## Calculated elastic constant C12, formation energy and volume per atom of crystals of space group R3m

Listed here are 8 crystals of space group R3m together with their elastic constant C12, formation energy and volume per atom. The calculations used PET-OMat-S as implemented in UPET. The mean atomic mass follows directly from each formula and is not a result of the calculations.

```
crystal     mean atomic mass (u)  C12 (GPa)  formation energy (eV/atom)  volume per atom (Å³)
Si4Ge3SnC8                 34.06       77.7                       0.167                  11.8
VGe2B                      51.75       78.7                       0.242                  14.2
Co3Sn2SeS                  75.04       61.5                      −0.286                  16.3
Ga2In3P5                   63.88       39.1                      −0.275                  24.2
AlGa2BAs4                  59.62       41.0                      −0.140                  21.2
Al4GeC2                    29.23       72.0                       0.112                  14.5
GaInBiAs                  117.11       28.3                      −0.106                  31.5
Be3CdSeS3                  39.32       35.5                      −0.783                  17.6
```

The elastic constant C12 is highest for VGe2B and lowest for GaInBiAs, at 78.7 GPa and 28.3 GPa respectively. On the whole, elastic constant C12 runs against volume per atom: where the volume per atom is larger, the elastic constant C12 tends to be lower.

Compare VGe2B with Si4Ge3SnC8. VGe2B has the larger volume per atom, 14.2 Å³ against 11.8 Å³, and still its elastic constant C12 of 78.7 GPa is higher than the 77.7 GPa of Si4Ge3SnC8. The 3 crystals that contain germanium have a mean elastic constant C12 of 76.1 GPa, the others one of 41.1 GPa.